## Selenium-doped crystals, with calculated distance to the site's neighbours and substitution energy

UPET was used to calculate the distance to the site's neighbours and substitution energy of 14 selenium-doped crystals with PET-OMat-S, and the results were entered in the table.

| crystal | crystal structure | defect | mean distance to neighbours (Å) | substitution energy (eV) |
|---|---|---|---|---|
| Ge2PBr | – | Se-doped, sheet, cell of 32 atoms | 2.4719 | 0.568 |
| AlAs | I-4m2 | Se-doped, −1% biaxial strain in the (001) plane, cell of 54 atoms | 2.5578 | -0.300 |
| HfS2 | – | Se-doped, sheet, cell of 36 atoms | 2.6930 | 0.360 |
| CdSiAs2 | I-42d | Se-doped, cell of 32 atoms | 2.6530 | -0.024 |
| CdSiP2 | I-42d | Se-doped, cell of 32 atoms | 2.5225 | 2.815 |
| YN | rock salt | Se-doped, cell of 54 atoms | 2.6643 | 1.268 |
| Li2BrCl | Imma | Se-doped, cell of 32 atoms | 2.6094 | 2.342 |
| RbCl | R-3m | Se-doped, +1% biaxial strain in the (111) plane, cell of 32 atoms | 3.5057 | 3.154 |
| PbS | rock salt | Se-doped, cell of 32 atoms | 3.0561 | 0.035 |
| PdS | P4_2/m | Se-doped, cell of 32 atoms | 2.4479 | 0.182 |
| GaSb | zinc blende | Se-doped, cell of 32 atoms | 2.6634 | -0.367 |
| Al5GaAs6 | Pmm2 | Se-doped, cell of 48 atoms | 2.5889 | -0.289 |
| CdGeP2 | I-42d | Se-doped, cell of 32 atoms | 2.6572 | -0.106 |
| SiO2 | P3_221 | Se-doped, cell of 27 atoms | 1.8586 | 7.851 |

The largest distance to the site's neighbours was calculated for Se-doped RbCl, at 3.5057 Å, and the smallest distance to the site's neighbours for Se-doped SiO2, at 1.8586 Å. No clear relation between the distance to the site's neighbours and the substitution energy appeared in this table. Divided into the 3 crystals that contain silicon and the remaining ones, the table gave mean values of distance to the site's neighbours of 2.3447 Å and 2.7196 Å.

Defect energies were calculated for neutral defects, with atoms exchanged with the pure elements.